What follows are the calculated degree of spin polarisation near the Fermi level, maximum atomic spin moment and Fermi velocity of 9 crystals that contain cobalt. The method was PBEsol, and the program was SIESTA 5.4.2. These calculations start from structures relaxed with PBE.

```
crystal  structure  degree of spin polarisation (%)  max. spin moment of an atom (μB)  mean Fermi velocity (×10⁵ m/s)
Al2CoCu     P4/mmm                              1.4                              0.31                            4.84
CoNiRu2      P-6m2                             10.8                              1.03                            3.27
CoNiCu        P3m1                             68.5                              1.65                            2.96
CoNiSi2       Pmm2                             27.6                              0.33                            3.73
Fe2CoNi       P2/m                             67.7                              2.67                            2.67
CoNi2Pt       C2/m                             72.9                              1.74                            2.53
MnFe2Co       P3m1                              5.1                              1.24                            2.67
CoRhRu2      P-6m2                              4.3                              1.12                            4.01
AlCoNi        I4mm                             63.4                              0.98                            1.76
```

The maximum atomic spin moment is largest for Fe2CoNi (2.67 μB) and smallest for Al2CoCu (0.31 μB). Crystals with a larger maximum atomic spin moment tend to have a higher degree of spin polarisation near the Fermi level as well. MnFe2Co and AlCoNi break the pattern. The maximum atomic spin moment of MnFe2Co, 1.24 μB, is larger than the 0.98 μB of AlCoNi. Even so, its degree of spin polarisation near the Fermi level is lower: 5.1 % against 63.4 %. CoRhRu2 and CoNiSi2 also go against the trend. CoRhRu2 has the larger maximum atomic spin moment, at 1.12 μB against 0.33 μB. Yet its degree of spin polarisation near the Fermi level of 4.3 % is lower than the 27.6 % of CoNiSi2.